Crystals with the bcc structure: calculated entropy at 298 K and mean nearest-neighbour distance

For 8 crystals with the bcc structure, the following table gives the entropy at 298 K and mean nearest-neighbour distance. These values come from calculations with PET-OMAD-S, carried out in UPET 0.3.1.

| crystal | entropy at 298 K (J/(K·mol of atoms)) | mean nearest-neighbour distance (Å) |
|---|---|---|
| Cr | 22.98 | 2.43 |
| Li | 28.10 | 2.97 |
| Mo | 29.19 | 2.71 |
| W | 33.81 | 2.73 |
| Nb | 37.33 | 2.84 |
| Ta | 43.36 | 2.84 |
| Sr | 52.87 | 4.05 |
| Ba | 63.06 | 4.23 |

On the whole, the mean nearest-neighbour distance and the entropy at 298 K rise together: where the mean nearest-neighbour distance is larger, the entropy at 298 K is mostly higher too, with some exceptions. Compare Li with W: Li has the larger mean nearest-neighbour distance, 2.97 Å against 2.73 Å, while its entropy at 298 K of 28.10 J/(K·mol of atoms) is lower than the 33.81 J/(K·mol of atoms) of W. The entropy at 298 K ranges from 22.98 J/(K·mol of atoms) for Cr up to 63.06 J/(K·mol of atoms) for Ba, so these two crystals mark the lowest and the highest entropy at 298 K in the table.